Calculations with optPBE-vdW in VASP give the substitution energy and gap between filled and empty levels of the 6 point defects in crystals that contain copper shown in the table.

| crystal | crystal structure | defect | substitution energy (eV) | gap between filled and empty levels (eV) |
|---|---|---|---|---|
| Mg2GaCuSe4 | I-42m | As-doped, cell of 40 atoms | 1.9 | 0.00 |
| CuIrGeS4 | Imma | Si-doped, cell of 28 atoms | -0.7 | 0.66 |
| CuAgHgGeTe4 | I-4 | Sb-doped, cell of 32 atoms | 0.5 | 0.00 |
| Ga3CuAs2Te2 | P-4m2 | Bi-doped, cell of 32 atoms | 0.9 | 0.01 |
| MgCu2SiS4 | Pmn2_1 | Sb-doped, cell of 32 atoms | 2.4 | 0.02 |
| Cu2ZnSnSe4 | I-42m | Si-doped, cell of 32 atoms | 0.1 | 0.00 |

Substitution energy and gap between filled and empty levels are not clearly related in these crystals. All defects are neutral. Their energies are given for atoms exchanged with the pure elements.